For 8 elemental crystals, volume per atom and density were calculated with revPBE+D3 using VASP. The results are listed below.

\begin{tabular}{lrrr}
\hline
crystal & structure & volume per atom (Å³) & density (g/cm³) \\
\hline
C & P6\_3/mmc & 5.70 & 3.5 \\
Be & fcc & 7.30 & 2.0 \\
Mo & bcc & 15.17 & 10.5 \\
Al & fcc & 15.95 & 2.8 \\
Au & fcc & 17.40 & 18.8 \\
Mg & hcp & 22.75 & 1.8 \\
Ge & diamond & 23.76 & 5.1 \\
Ge & P4/mmm & 25.54 & 4.7 \\
\hline
\end{tabular}

No clear link between volume per atom and density appears in these data. To obtain the density in g/cm³, divide the mean atomic mass in u by the volume per atom in Å³ and multiply by 1.6605. Values of volume per atom range from 5.70 Å³ for C to 25.54 Å³ for Ge (P4/mmm).